# Crystals of space group C2/m: volume per atom, density and band gap

These are calculated values, not measured ones: volume per atom, density and band gap for 10 crystals of space group C2/m, computed with optPBE-vdW using VASP 6.6.1.

```
crystal	volume per atom (Å³)	density (g/cm³)	band gap (eV)
IrGe	16.67	13.192	0.00
LaGaAu2O4	16.20	8.539	0.97
LaAlAu2O4	15.41	8.401	1.38
LaInAu2O4	17.73	8.332	1.27
CoGe	13.55	8.064	0.00
SnO2	14.63	5.701	0.75
ZrSnO4	14.98	5.062	3.06
YCO	14.44	4.483	3.11
ZnCd2C3N6	12.81	4.433	2.17
SrCa2Te3	34.54	4.412	1.70
```

The density and the band gap tend to move in opposite directions in this table. The trend breaks for LaAlAu2O4 and SnO2. Although LaAlAu2O4 has the higher density of the two (8.401 g/cm³ and 5.701 g/cm³), its band gap is larger, at 1.38 eV against 0.75 eV.

A close match in density does not mean a close band gap. YCO and SrCa2Te3 have 4.483 g/cm³ and 4.412 g/cm³, but 3.11 eV and 1.70 eV. Along LaAlAu2O4 1.38 eV, LaGaAu2O4 0.97 eV, LaInAu2O4 1.27 eV, with a single element swapped down the group, the band gap does not change steadily in either direction.